# Distance to the site's neighbours and change in volume per atom computed for point defects in crystals that contain aluminium

We calculate the distance to the site's neighbours and change in volume per atom of 14 point defects in crystals that contain aluminium with MACE-MPA-0 in MACE, and the following table reports the results.

```json
[
  {"crystal": "AlIn4As2P3", "crystal structure": "R3m", "defect": "6.25% Zn", "mean distance to neighbours (Å)": 2.47, "change in volume (%)": -1.175},
  {"crystal": "Al4RuMo", "crystal structure": "Cmmm", "defect": "Ga-doped, cell of 36 atoms", "mean distance to neighbours (Å)": 2.85, "change in volume (%)": 0.024},
  {"crystal": "Al2SiGeO7", "crystal structure": "Cm", "defect": "7.14% F", "mean distance to neighbours (Å)": 1.71, "change in volume (%)": 2.900},
  {"crystal": "Al3Ga2InAs6", "crystal structure": "Cm", "defect": "Cd-doped, cell of 24 atoms", "mean distance to neighbours (Å)": 2.65, "change in volume (%)": 2.428},
  {"crystal": "Sc2Al3InN6", "crystal structure": "P31m", "defect": "C-doped, cell of 36 atoms", "mean distance to neighbours (Å)": 2.06, "change in volume (%)": 0.987},
  {"crystal": "Sr3NbAl2O9", "crystal structure": "P-3m1", "defect": "11.1% La", "mean distance to neighbours (Å)": 2.73, "change in volume (%)": -0.228},
  {"crystal": "Hf5Al2C3", "crystal structure": "R-3m", "defect": "N-doped, cell of 30 atoms", "mean distance to neighbours (Å)": 2.25, "change in volume (%)": -0.576},
  {"crystal": "Al3InO6", "crystal structure": "R3", "defect": "8.33% N", "mean distance to neighbours (Å)": 1.97, "change in volume (%)": 1.229},
  {"crystal": "AlIn2As3", "crystal structure": "I-4m2", "defect": "16.7% Te", "mean distance to neighbours (Å)": 2.81, "change in volume (%)": 4.214},
  {"crystal": "AlTlAsP", "crystal structure": "R3m", "defect": "Ti-doped, cell of 32 atoms", "mean distance to neighbours (Å)": 2.42, "change in volume (%)": -1.106},
  {"crystal": "KEuAl2Au2", "crystal structure": "Cm", "defect": "25% Li", "mean distance to neighbours (Å)": 2.72, "change in volume (%)": 2.455},
  {"crystal": "Sc2AlN3", "crystal structure": "P4/mmm", "defect": "Se-doped, cell of 48 atoms", "mean distance to neighbours (Å)": 2.49, "change in volume (%)": 6.471},
  {"crystal": "Al3Sb2As", "crystal structure": "P3m1", "defect": "25% Si", "mean distance to neighbours (Å)": 2.50, "change in volume (%)": -3.400},
  {"crystal": "ZnAl2Te2Se2", "crystal structure": "C2", "defect": "10% Si", "mean distance to neighbours (Å)": 2.46, "change in volume (%)": -0.911}
]
```

For the distance to the site's neighbours, Ga-doped Al4RuMo marks the upper end of the table at 2.85 Å, and Al2SiGeO7 with 7.14% F marks the lower end at 1.71 Å. The change in volume per atom does not follow the distance to the site's neighbours in any evident way here. The 3 crystals that contain oxygen have a mean distance to the site's neighbours of 2.14 Å, the others one of 2.52 Å.